**Films that contain indium: band gap, surface energy and mean nearest-neighbour distance**

The following 14 films that contain indium are listed with their band gap, surface energy and mean nearest-neighbour distance, as calculated in the unnamed plane-wave code with r2SCAN+D3(BJ)-ATM.

\begin{tabular}{lrrrrr}
\hline
crystal & crystal structure & film & band gap (eV) & surface energy (J/m²) & mean nearest-neighbour distance (Å) \\
\hline
Al2GaInN4(100) & I-4 & 9.1 Å & 0.7 & 3.03 & 1.869 \\
GaInF6(11-20) & R-3 & 10.3 Å & 4.2 & 0.92 & 1.883 \\
ScIn2Cu3O6(010) & C2/m & 9.8 Å & 0.9 & 1.20 & 1.889 \\
InN(10-10) & wurtzite & 9.2 Å & 0.5 & 1.57 & 2.094 \\
Y2ScInN4(010) & C2/m & 6.7 Å & 1.2 & 2.31 & 2.142 \\
Sc3InN4(110) & P4/mmm & 4.6 Å & 1.5 & 1.39 & 2.154 \\
ScInN2(110) & P4/mmm & 11.5 Å & 0.4 & 1.30 & 2.238 \\
Al3InBAs5(11-20) & R3m & 3.9 Å & 1.8 & 0.57 & 2.292 \\
Ga2InAs3(100) & Imm2 & 10.2 Å & 1.1 & 0.75 & 2.465 \\
GaIn4P5(11-20) & R3m & 8.2 Å & 1.6 & 0.80 & 2.466 \\
AlInSbAs(11-20) & P3m1 & 10.9 Å & 1.3 & 0.63 & 2.536 \\
InAgSe2(110) & I-42d & 8.6 Å & 1.5 & 0.44 & 2.561 \\
In2AgAsSe2(100) & I-4m2 & 6.4 Å & 0.0 & 0.61 & 2.594 \\
In4CdSb4S(11-20) & R3m & 6.8 Å & 0.7 & 0.51 & 2.718 \\
\hline
\end{tabular}

- Mean nearest-neighbour distance: maximum 2.718 Å (In4CdSb4S(11-20)), minimum 1.869 Å (Al2GaInN4(100)).
- The table shows a tendency toward a lower surface energy in crystals with a larger mean nearest-neighbour distance.
- The tendency does not hold for Y2ScInN4(010) and GaInF6(11-20). Although the mean nearest-neighbour distance of Y2ScInN4(010) (2.142 Å) is larger than that of GaInF6(11-20) (1.883 Å), its surface energy (2.31 J/m²) is higher than that of GaInF6(11-20) (0.92 J/m²).
- A further exception is Sc3InN4(110). Its mean nearest-neighbour distance of 2.154 Å is larger than that of ScIn2Cu3O6(010) (1.889 Å), but its surface energy of 1.39 J/m² is higher than the 1.20 J/m² of ScIn2Cu3O6(010).
- Similar mean nearest-neighbour distance, different surface energy: Al2GaInN4(100) (1.869 Å, 3.03 J/m²) and ScIn2Cu3O6(010) (1.889 Å, 1.20 J/m²).